### Calculated mean nearest-neighbour distance and density of crystals of two elements

Listed here are mean nearest-neighbour distance and density for 13 crystals of two elements. The values were obtained from calculations with MACE-MPA-0 in MACE 0.3.16. The mean atomic mass was obtained from the formula, not from the calculations.

```
crystal     structure  mean nearest-neighbour distance (Å)  mean atomic mass (u)  density (g/cm³)
MgC2           rutile                                1.549                 16.11            2.094
TiN             Pm-3m                                2.063                 30.94            4.388
Mg2Ni    antifluorite                                2.672                 35.77            3.033
BAs       zinc blende                                2.081                 42.87            5.129
AlAg3            Pmmn                                2.855                 87.65            8.518
PdGe            P2_13                                2.663                 89.53            9.286
Zr2Rh          I4/mcm                                2.813                 95.12            7.837
Hf2N             Pnnm                                2.243                123.66           13.306
IrRu3            P3m1                                2.659                123.86           14.705
WMo2        CdI2 type                                2.735                125.25           13.164
Ta3Al            R-3m                                2.822                142.46           13.633
Hf3Nb2           P3m1                                3.001                144.26           11.577
AgIr3      Cu3Au type                                2.760                171.13           19.110
```

AgIr3 shows the highest density of the table and MgC2 the lowest. Crystals with a higher mean atomic mass mostly have a higher density as well. An exception is seen for Hf3Nb2 and IrRu3: Hf3Nb2 has the higher mean atomic mass of the two (144.26 u against 123.86 u), yet its density is lower (11.577 g/cm³ against 14.705 g/cm³). Although its atoms are heavier on average than those of IrRu3, Hf3Nb2 is the less dense crystal. Each atom takes up more room (20.7 Å³ against 14.0 Å³), and density is the mean atomic mass divided by the volume per atom.